Using VASP at the PBE level, we have calculated the band gap, density and formation energy of 12 crystals of space group P-42m, and the table below sets them side by side.

```
crystal	band gap (eV)	density (g/cm³)	formation energy (eV/atom)
Zr3HfO8	4.13	7.0	-3.45
BaLi2I4	3.69	3.3	-1.49
ZrHf2TiO8	3.35	7.9	-3.37
Al6GaBN8	3.27	3.6	-1.15
MgZn2CdS4	1.97	3.7	-0.90
AlGa6InN8	1.39	5.8	-0.49
NaLiTiCu2Se4	1.26	4.0	-0.88
Zr2HfGeS8	0.76	4.8	-1.09
Si14SnPb	0.00	3.3	0.14
Ga2FeTe4	0.00	5.4	-0.19
MgZn5P4	0.00	4.1	-0.09
ZrCoAs	0.00	7.2	-0.47
```

On the whole, crystals with a larger band gap tend to have a lower formation energy, although the trend is not without exceptions. Looking closely, AlGa6InN8 and Zr2HfGeS8 do not fit the pattern. The band gap is 1.39 eV for AlGa6InN8 and 0.76 eV for Zr2HfGeS8, while the formation energy is -0.49 eV/atom for AlGa6InN8 and -1.09 eV/atom for Zr2HfGeS8, so the formation energy of AlGa6InN8 is higher. For the 3 crystals that contain hafnium, the mean band gap is 2.75 eV, and for all the others it is 1.29 eV.

Band gaps calculated with PBE are usually smaller than the measured ones.